For 13 films with (11-20) faces, the mean nearest-neighbour distance, band gap and surface energy were calculated with PBE, using Quantum ESPRESSO, and are collected in the table that follows.

| crystal | crystal structure | film | mean nearest-neighbour distance (Å) | band gap (eV) | surface energy (J/m²) |
|---|---|---|---|---|---|
| AlCu(11-20) | WC type | 9.8 Å | 2.510 | 0.0 | 1.08 |
| AlGa3Sb2As2(11-20) | P3m1 | 8.4 Å | 2.515 | 1.1 | 0.39 |
| CsK3Cl4(11-20) | R-3m | 6.9 Å | 3.171 | 4.0 | 0.23 |
| TaWN2(11-20) | P-6m2 | 4.4 Å | 2.106 | 0.0 | 2.43 |
| Ca2Zn2SeS3(11-20) | P3m1 | 10.4 Å | 2.473 | 2.3 | 0.28 |
| ZrHfTi2N4(11-20) | R-3m | 6.3 Å | 2.050 | 0.0 | 2.63 |
| NbP(11-20) | WC type | 11.6 Å | 2.510 | 0.0 | 2.33 |
| AlInSbP(11-20) | P3m1 | 4.3 Å | 2.461 | 1.5 | 0.26 |
| Zn5TeSe2S2(11-20) | R3m | 6.1 Å | 2.373 | 2.1 | 0.28 |
| MgPb3(11-20) | P-6m2 | 7.0 Å | 3.165 | 0.0 | 0.34 |
| Nb2MoCN2(11-20) | P-6m2 | 8.9 Å | 2.126 | 0.0 | 2.53 |
| CaCd2As2(11-20) | P-3m1 | 4.5 Å | 2.744 | 1.0 | 0.54 |
| HfMoN2(11-20) | P-6m2 | 7.3 Å | 2.053 | 0.0 | 1.32 |

The surface energy is highest for ZrHfTi2N4(11-20), which reaches 2.63 J/m², and lowest for CsK3Cl4(11-20), which has 0.23 J/m². The band gap and the surface energy tend to move in opposite directions: where the band gap is larger, the surface energy is mostly lower. The tendency does not hold in every case. Compare CaCd2As2(11-20) and MgPb3(11-20): the former has the larger band gap (1.0 eV against 0.0 eV), but its surface energy is higher (0.54 J/m² against 0.34 J/m²). The mean surface energy is 2.23 J/m² among the 4 crystals that contain nitrogen and 0.64 J/m² among the rest.